Calculated distance to the site's neighbours and change in volume per atom of point defects in crystals that contain gallium

This page collects calculated distance to the site's neighbours and change in volume per atom for 9 point defects in crystals that contain gallium. The calculations were carried out in SevenNet at the SevenNet-l3i5 level.

```
crystal      crystal structure                      defect  mean distance to neighbours (Å)  change in volume (%)
Ga2In3As3P2                R3m                    16.7% Si                           2.5353                  -0.5
Ga5Sb3As2                  R3m                    6.67% Ge                           2.6353                   0.5
Al6GaAs7                   R3m  Pb-doped, cell of 42 atoms                           2.7687                   2.0
GaAlN2                    R-3m                       25% C                           2.1588                   3.1
Ga3InN4                  P-43m  Eu-doped, cell of 32 atoms                           2.2802                   1.9
AlGaPN                    Pmm2                    12.5% Ge                           1.9634                   0.7
Al5GaN6                   P31m                     5.56% O                           1.9738                   0.6
Ga2In2Sb3P                 R3m                    12.5% Pb                           2.8890                   2.5
YScGa4N6                    Cm                    12.5% Zn                           2.0426                   1.1
```

The distance to the site's neighbours cannot be told from the change in volume per atom here, since no clear relation between the two is found. The largest change in volume per atom in the table is found for GaAlN2 with 25% C (3.1 %), the smallest for Ga2In3As3P2 with 16.7% Si (-0.5 %). A mean change in volume per atom of 0.7 % is found for the 3 crystals that contain arsenic, compared with 1.6 % for the rest.